Using GPAW with PBE, we calculated the lattice parameter a and lattice parameter b for 7 crystals of space group Cmme that contain silicon. The table shows what came out.

| crystal | a (Å) | b (Å) |
|---|---|---|
| ZrMoSi4 | 4.65 | 8.24 |
| HfMoSi4 | 4.65 | 8.23 |
| NbMoSi4 | 4.61 | 8.05 |
| TiMoSi4 | 4.55 | 8.04 |
| WMoSi4 | 4.56 | 7.88 |
| RuMoSi4 | 4.53 | 7.77 |
| CoMoSi4 | 4.52 | 7.73 |

- On the whole, the lattice parameter b goes up with the lattice parameter a: where the lattice parameter a is larger, the lattice parameter b tends to be larger too.
- Not every pair fits. WMoSi4 has a lattice parameter a of 4.56 Å and TiMoSi4 one of 4.55 Å, so the lattice parameter a of WMoSi4 is larger, but the lattice parameter b of WMoSi4 is smaller: 7.88 Å, compared with 8.04 Å for TiMoSi4.
- Of the crystals in the table, ZrMoSi4 has the largest lattice parameter b, at 8.24 Å, and CoMoSi4 has the smallest lattice parameter b, at 7.73 Å.
- Replacing one element by heavier members of its group, TiMoSi4 8.04 Å, ZrMoSi4 8.24 Å, HfMoSi4 8.23 Å, does not shift the lattice parameter b the same way at every step.